## Results for point defects in crystals that contain arsenic: maximum shift of a host atom and outward shift of the neighbours

This table holds calculated maximum shift of a host atom and outward shift of the neighbours for 11 point defects in crystals that contain arsenic. The calculations were done in MACE at the MACE-MPA-0 level.

```
crystal      crystal structure                                                       defect  max. shift of a host atom (Å)  mean outward shift of neighbours (Å)
AlIn3SbAs3                 R3m                          Al-on-Sb antisite, cell of 32 atoms                          0.186                                 -0.14
GaIn4SbAs4                 R3m            Ga-on-In antisite (site 1 of 4), cell of 30 atoms                          0.160                                 -0.12
Al2SbAs                    R3m                          As-on-Sb antisite, cell of 28 atoms                          0.159                                 -0.15
AlGaSbAs                    Pm            Al-on-As antisite (site 2 of 2), cell of 32 atoms                          0.066                                  0.02
Al3As2P                   Imm2                          Al-on-As antisite, cell of 30 atoms                          0.118                                  0.09
Sb2AsS2                   C2/m                                 As vacancy, cell of 29 atoms                          1.103                                 -0.14
AlInAs2                    R3m  Al-on-As antisite (next to 3 Al and 1 In), cell of 28 atoms                          0.086                                  0.03
GaAs                  wurtzite                                 Ga vacancy, cell of 35 atoms                          0.232                                 -0.22
Al4AsP3                    R3m                                 As vacancy, cell of 31 atoms                          0.336                                 -0.33
Al3In3Sb5As               Pmm2            Sb-on-In antisite (site 3 of 3), cell of 24 atoms                          0.094                                  0.08
AlGa5As6                    R3                          As-on-Al antisite, cell of 48 atoms                          0.071                                  0.06
```

The outward shift of the neighbours ranges from -0.33 Å for the As vacancy in Al4AsP3 to 0.09 Å for the Al-on-As antisite in Al3As2P. If one sorts the crystals by maximum shift of a host atom, the outward shift of the neighbours mostly moves the other way: a larger maximum shift of a host atom tends to come with a smaller outward shift of the neighbours. Compare the Al-on-As antisite in Al3As2P with the Al-on-As antisite in AlGaSbAs. The maximum shift of a host atom of the Al-on-As antisite in Al3As2P is larger (0.118 Å against 0.066 Å), while its outward shift of the neighbours is larger (0.09 Å against 0.02 Å), contrary to the tendency. The As vacancy in Sb2AsS2 and the Ga vacancy in GaAs form a further exception. Of the two, the As vacancy in Sb2AsS2 has the larger maximum shift of a host atom, 1.103 Å versus 0.232 Å for the Ga vacancy in GaAs. Its outward shift of the neighbours, however, is larger: -0.14 Å for the As vacancy in Sb2AsS2 and -0.22 Å for the Ga vacancy in GaAs.